### Films that contain arsenic: surface energy and electron affinity

We consider here 14 films that contain arsenic, whose surface energy and electron affinity were computed with PBE in VASP 6.6.1 and are listed in the table that follows.

```
crystal            crystal structure    film  surface energy (J/m²)  electron affinity (eV)
Al4BiSbAs2(11-20)                R3m   6.4 Å                    0.5                     4.9
GaInAs2(010)                      Cm   8.4 Å                    0.5                     4.0
PdAs2(001)                      Pa-3   6.1 Å                    0.7                     4.8
GaInAsP(100)                  Pmn2_1   6.2 Å                    0.6                     4.5
Al4SbAs2P(11-20)                 R3m   6.1 Å                    0.7                     5.0
Ga5As2P3(100)                  I-4m2   4.0 Å                    0.5                     3.5
AlIn2As2N(100)                  Imm2   5.8 Å                    0.5                     4.6
AlAs(110)                zinc blende  16.2 Å                    0.7                     4.3
Cs6InAs3(010)                 P2_1/m   6.5 Å                    0.1                     1.6
In4CdAs4S(11-20)                 R3m   4.3 Å                    0.3                     3.7
Ga3SbAs2(010)                   Imm2  12.5 Å                    0.6                     4.0
InAs(10-10)                 wurtzite   7.6 Å                    0.4                     4.1
In5AsP4(100)                   I-4m2   4.2 Å                    0.4                     3.6
B2SbAs(11-20)                    R3m   7.2 Å                    1.1                     4.6
```

There is a general tendency for the surface energy to be higher in those crystals whose electron affinity is larger. Compare Al4BiSbAs2(11-20) with AlAs(110): the electron affinity is larger for Al4BiSbAs2(11-20) (4.9 eV, against 4.3 eV), whereas the surface energy is lower (0.5 J/m², against 0.7 J/m²). Likewise, AlIn2As2N(100) has a larger electron affinity than Ga3SbAs2(010) (4.6 eV and 4.0 eV respectively), but the surface energy of AlIn2As2N(100), at 0.5 J/m², is lower than that of Ga3SbAs2(010), at 0.6 J/m². The electron affinity ranges from 1.6 eV for Cs6InAs3(010) to 5.0 eV for Al4SbAs2P(11-20). For the other crystals the mean electron affinity is 3.8 eV, while for the 4 that contain aluminium it is 4.7 eV.